# Crystals of space group P3m1 and their minimum optical phonon frequency, mean nearest-neighbour distance, bulk modulus and basal-plane product of resistivity and mean free path

Below you'll find 11 crystals of space group P3m1 with their minimum optical phonon frequency, mean nearest-neighbour distance, bulk modulus and basal-plane product of resistivity and mean free path. These are calculated values. The method was PBEsol, run in VASP 6.6.1.

| crystal | min. optical phonon at Γ (cm⁻¹) | mean nearest-neighbour distance (Å) | bulk modulus (GPa) | basal-plane product of resistivity and mean free path (×10⁻¹⁶ Ω m²) |
|---|---|---|---|---|
| AlGa2AsN2 | 58.2 | 2.02 | 111 | 25.646 |
| AlCuAgIr | 63.3 | 2.56 | 170 | 8.849 |
| In2AuPd2 | 70.8 | 2.67 | 124 | 9.352 |
| Ga2SbAsN2 | 70.9 | 2.14 | 90 | 24.319 |
| Si5C | 95.7 | 2.12 | 102 | 44.657 |
| HfWSi | 110.8 | 2.55 | 167 | 15.220 |
| TaVGe | 121.2 | 2.58 | 168 | 13.734 |
| HfWCN | 126.7 | 2.20 | 315 | 10.870 |
| WMoSiGe | 162.3 | 2.51 | 215 | 21.827 |
| NbVCO | 174.8 | 2.11 | 267 | 12.763 |
| TiWC | 185.8 | 2.10 | 257 | 49.291 |

Crystals with a larger mean nearest-neighbour distance mostly have a smaller basal-plane product of resistivity and mean free path. It is a tendency, not a strict rule. WMoSiGe and NbVCO go against this. WMoSiGe has the larger mean nearest-neighbour distance, 2.51 Å against 2.11 Å. Yet its basal-plane product of resistivity and mean free path is larger, 21.827 ×10⁻¹⁶ Ω m² against 12.763 ×10⁻¹⁶ Ω m². Likewise, HfWSi and HfWCN do not follow it. For mean nearest-neighbour distance, HfWSi comes out at 2.55 Å and HfWCN at 2.20 Å, so HfWSi has the larger mean nearest-neighbour distance. For basal-plane product of resistivity and mean free path, HfWSi gives 15.220 ×10⁻¹⁶ Ω m² and HfWCN gives 10.870 ×10⁻¹⁶ Ω m², so the basal-plane product of resistivity and mean free path of HfWSi is larger.